Below are 8 crystals of four elements. The maximum zone-centre phonon frequency without LO shift, mean nearest-neighbour distance and formation energy shown for them are WC results from GPAW.

```
crystal            max. phonon at Γ, no LO shift (cm⁻¹)  mean nearest-neighbour distance (Å)  formation energy (eV/atom)
AlGaSbP (P3m1)                                   416.98                                2.452                     -0.1978
Ca2MgSbN (P4/mmm)                                448.42                                2.481                     -1.0130
BeCdSi2As4 (I-4)                                 478.54                                2.347                     -0.1170
Ca2MgAsN (P4/mmm)                                544.53                                2.420                     -1.0428
AlGaPN (R3m)                                     554.88                                2.084                     -0.4756
AlGaB2As4 (P-42m)                                604.58                                2.214                     -0.0014
AlGaB2P4 (P-42m)                                 668.36                                2.111                     -0.2263
AlB2AsP2 (I-4m2)                                 692.74                                2.083                     -0.1819
```

Put the maximum zone-centre phonon frequency without LO shift next to the mean nearest-neighbour distance. Where the maximum zone-centre phonon frequency without LO shift is higher, the mean nearest-neighbour distance is mostly smaller. Compare Ca2MgSbN with AlGaSbP. The maximum zone-centre phonon frequency without LO shift is 448.42 cm⁻¹ for Ca2MgSbN and 416.98 cm⁻¹ for AlGaSbP. The mean nearest-neighbour distance is 2.481 Å for Ca2MgSbN and 2.452 Å for AlGaSbP. So here the trend breaks, since the mean nearest-neighbour distance of Ca2MgSbN is larger. In the table, AlB2AsP2 has the highest maximum zone-centre phonon frequency without LO shift. That value is 692.74 cm⁻¹. At the other end sits AlGaSbP, with 416.98 cm⁻¹.